Each of the 11 crystals of space group I4/mmm in the table was calculated with PET-MAD-S 1.6 in UPET, and the columns give the resulting mean nearest-neighbour distance, density and elastic constant C12.

```json
[
  {"crystal": "K5Ba2Sb3", "mean nearest-neighbour distance (Å)": 3.619, "density (g/cm³)": 3.1, "C12 (GPa)": 9.39},
  {"crystal": "KNaGa3", "mean nearest-neighbour distance (Å)": 2.828, "density (g/cm³)": 3.6, "C12 (GPa)": 11.30},
  {"crystal": "Cd3Br4F2", "mean nearest-neighbour distance (Å)": 2.422, "density (g/cm³)": 4.3, "C12 (GPa)": 22.64},
  {"crystal": "In", "mean nearest-neighbour distance (Å)": 3.299, "density (g/cm³)": 7.3, "C12 (GPa)": 35.40},
  {"crystal": "Sn3Te2S", "mean nearest-neighbour distance (Å)": 3.001, "density (g/cm³)": 5.9, "C12 (GPa)": 43.71},
  {"crystal": "Ba2ZrO4", "mean nearest-neighbour distance (Å)": 2.254, "density (g/cm³)": 6.0, "C12 (GPa)": 50.74},
  {"crystal": "Hf6Ta", "mean nearest-neighbour distance (Å)": 3.063, "density (g/cm³)": 13.7, "C12 (GPa)": 54.19},
  {"crystal": "Ba2HfO4", "mean nearest-neighbour distance (Å)": 2.247, "density (g/cm³)": 7.4, "C12 (GPa)": 54.42},
  {"crystal": "Ba2TiO4", "mean nearest-neighbour distance (Å)": 2.206, "density (g/cm³)": 6.0, "C12 (GPa)": 73.55},
  {"crystal": "Cu2Sn", "mean nearest-neighbour distance (Å)": 2.582, "density (g/cm³)": 8.7, "C12 (GPa)": 92.17},
  {"crystal": "TaV6", "mean nearest-neighbour distance (Å)": 2.621, "density (g/cm³)": 8.1, "C12 (GPa)": 107.77}
]
```

Of all entries, TaV6 has the highest elastic constant C12, 107.77 GPa, and K5Ba2Sb3 the lowest, 9.39 GPa. Where the elastic constant C12 is higher, the density is usually higher too. The tendency does not hold for Ba2TiO4 and Hf6Ta. With 73.55 GPa against 54.19 GPa, Ba2TiO4 leads in elastic constant C12, while its density of 6.0 g/cm³ is lower than the 13.7 g/cm³ of Hf6Ta. Hf6Ta and Ba2HfO4 have nearly the same elastic constant C12, 54.19 GPa and 54.42 GPa, but clearly different density: 13.7 g/cm³ against 7.4 g/cm³.